## Substitution energy and maximum gap near the Fermi level across point defects in crystals that contain scandium

The table lists 9 point defects in crystals that contain scandium with their substitution energy and maximum gap near the Fermi level. I calculated all values with PBE in Quantum ESPRESSO 7.5.

```
crystal,crystal structure,defect,substitution energy (eV),max. gap near the Fermi level (eV)
ScIn3O6,R3,"Sn-doped, cell of 30 atoms",0.9,1.7
ScGaN2,R-3m,"Sn-doped, cell of 28 atoms",2.0,1.7
Y2ScInN4,I-4m2,"Al-doped, cell of 32 atoms",-1.7,1.0
Sc2GaN3,P-3m1,"Sn-doped, cell of 24 atoms",1.3,0.9
Sc3InN4,Fmmm,"O-doped, cell of 32 atoms",-2.7,0.9
Sc2InN3,P-3m1,"C-doped, cell of 24 atoms",3.2,0.9
Sc4InN5,C2/m,"Se-doped, cell of 30 atoms",2.5,0.7
ScGaCu2O4,P-3m1,"Sn-doped, cell of 32 atoms",6.6,0.6
ScInN2,P4/mmm,"O-doped, cell of 32 atoms",-2.6,0.2
```

There is no evident trend connecting the maximum gap near the Fermi level with the substitution energy in these data. I treat the defects as neutral, with energies for exchange of atoms with the pure elements.